**Calculated band gaps of crystals that contain aluminium**

For 17 crystals that contain aluminium we calculated the band gaps with G0W0@PBE in VASP 6.6.1, and the results are in the table below. All geometries were relaxed with PBE beforehand. The mean atomic mass is not a calculated result. It follows directly from the formula.

| crystal | structure | mean atomic mass (u) | band gap (eV) |
|---|---|---|---|
| Al3GaSb4 | P-43m | 79.71 | 0.9 |
| Al3InSb2As2 | Pmm2 | 73.64 | 1.0 |
| AlBAsN | P3m1 | 31.68 | 1.3 |
| AlGaIn2S6 | R3 | 51.87 | 1.4 |
| AlAuO2 | P6_3/mmc | 63.99 | 1.6 |
| Al4As3P | Pmm2 | 45.46 | 2.0 |
| YAl2InN4 | Pm | 39.21 | 2.0 |
| AlGa5P6 | Pm | 46.79 | 2.1 |
| Sc2AlInN4 | P2/m | 35.97 | 2.5 |
| ScAlGaN3 | P3m1 | 30.61 | 2.6 |
| LaAl2BiO6 | P-3m1 | 49.78 | 3.3 |
| AlGa2N3 | P3m1 | 34.74 | 3.4 |
| YAlO3 | cubic perovskite | 32.78 | 4.5 |
| Al5GaN6 | P31m | 24.06 | 5.1 |
| YScAl2O6 | P-3m1 | 28.38 | 5.6 |
| YAl2GaO6 | R3 | 30.86 | 6.1 |
| NaAlH4 | I4_1/a | 9.00 | 7.1 |

There is a rough trend that the mean atomic mass is lower where the band gap is larger. LaAl2BiO6 and AlBAsN go the other way. Although the band gap of LaAl2BiO6 (3.3 eV) is larger than that of AlBAsN (1.3 eV), the mean atomic mass of LaAl2BiO6 (49.78 u) is higher than that of AlBAsN (31.68 u).

Keep in mind that these calculations say nothing about whether every crystal here can be made. Some are known only on paper.